Density of states near the Fermi level and mean nearest-neighbour distance of films that contain nickel

For 13 films that contain nickel, RPBE calculations in SIESTA 5.4.2 yield the density of states near the Fermi level and mean nearest-neighbour distance shown in the table.

```
crystal,crystal structure,film,DOS within 0.2 eV of the Fermi level (states/eV per atom),mean nearest-neighbour distance (Å)
NiPdSi2(010),–,"11 Å, Si at the surface",0.396,2.3629
CoNi3Si3Sn(100),–,"8 Å, Sn at the surface",0.402,2.3198
Zn2NiPt(110),–,"9 Å, Ni at the surface",0.406,2.5585
CoNi3Si3Ge(100),–,"8 Å, Ge at the surface",0.438,2.3103
CoNi3Si4(100),–,"8 Å, Si at the surface",0.488,2.3111
Al3In2Ni5(110),–,"10 Å, In at the surface",0.581,2.4784
ZrNiGe2(100),Pmn2_1,3.9 Å,0.592,2.5439
TiNiSi2(001),Pmmn,14.5 Å,0.619,2.4012
AlCoNi3Si3(100),–,"8 Å, Al at the surface",0.681,2.3148
Al3Fe2Ni5(110),–,"10 Å, Fe at the surface",0.721,2.4635
InNi2Sb(100),Pmn2_1,5.7 Å,0.731,2.5872
NiSi(100),Pnma,5.1 Å,0.756,2.3117
Fe2Ni(10-10),–,"10 Å, Fe at the surface",1.040,2.3731
```

InNi2Sb(100) tops the table in mean nearest-neighbour distance with 2.5872 Å. CoNi3Si3Ge(100) sits at the bottom with 2.3103 Å. The density of states near the Fermi level gives no useful indication of the mean nearest-neighbour distance here.